**Crystals of two elements: refractive index at 193 nm, extinction coefficient at 193 nm and refractive index at 589 nm**

Here are 11 crystals of two elements. The columns show refractive index at 193 nm, extinction coefficient at 193 nm and refractive index at 589 nm. These are calculated values. The method is LAK, and the program is VASP 6.6.1. The mean atomic mass comes straight from the chemical formula. It is not part of the calculations.

```
crystal            refractive index at 193 nm  extinction coefficient at 193 nm  mean atomic mass (u)  refractive index at 589 nm
NiGe (Pnma)                              1.18                              2.44                 65.66                       3.285
Al2Mo3 (P4/mbm)                          1.39                              1.78                 68.36                       3.503
Ga2Mo3 (P4/mbm)                          1.44                              1.72                 85.46                       3.380
SiO2 (P3_221)                            1.66                              0.00                 20.03                       1.537
MgO (rock salt)                          1.92                              0.13                 20.15                       1.671
TeO2 (P4_12_12)                          1.95                              1.42                 53.20                       2.308
TiO2 (I4_1/amd)                          1.97                              0.98                 26.62                       2.600
Hf5Si3 (P6_3/mcm)                        2.14                              2.11                122.09                       3.589
Ti5Si3 (P6_3/mcm)                        2.16                              2.15                 40.45                       3.208
Mo3P2 (P4/mbm)                           2.28                              2.30                 69.96                       2.652
MgSe (rock salt)                         2.50                              2.71                 51.64                       2.457
```

The top value of the refractive index at 589 nm belongs to Hf5Si3: 3.589. The bottom value belongs to SiO2: 1.537. The refractive index at 589 nm tends to follow the mean atomic mass. Crystals whose mean atomic mass is higher mostly have a refractive index at 589 nm that is higher.

Not every pair fits. TeO2 has the higher mean atomic mass, 53.20 u compared with 26.62 u for TiO2. Its refractive index at 589 nm, 2.308, is lower than the 2.600 of TiO2. Averages help here. The 4 crystals that contain oxygen reach a mean refractive index at 589 nm of 2.029. The rest give a mean of 3.153.